### Calculated maximum atomic spin moment and density of crystals of two elements

For 10 crystals of two elements, the maximum atomic spin moment and density were calculated with VASP 6.6.1 at the r2SCAN level. The results are given in the table.

```
crystal,max. spin moment of an atom (μB),density (g/cm³)
CoPt4 (I4/m),2.237,18.958
AmO2 (fluorite),5.345,11.778
NiAg (R-3m),0.562,9.925
Co3Rh (Cu3Au type),2.061,9.760
GdN (rock salt),6.795,9.250
CoNi3 (R-3m),1.916,9.236
FeMo (P4/nmm),2.656,9.104
Gd2O3 (P-4m2),6.747,7.381
TiZn2 (P6_3/mmc),1.119,6.673
CoS2 (Pa-3),1.049,4.848
```

Among the crystals listed, the maximum atomic spin moment is largest for GdN, at 6.795 μB, and smallest for NiAg, at 0.562 μB. Within this table, the density shows no recognisable trend with the maximum atomic spin moment. When the crystals are divided according to whether they contain cobalt, mean maximum atomic spin moments of 1.816 μB (for the 4 that do) and 3.871 μB (for the others) are found.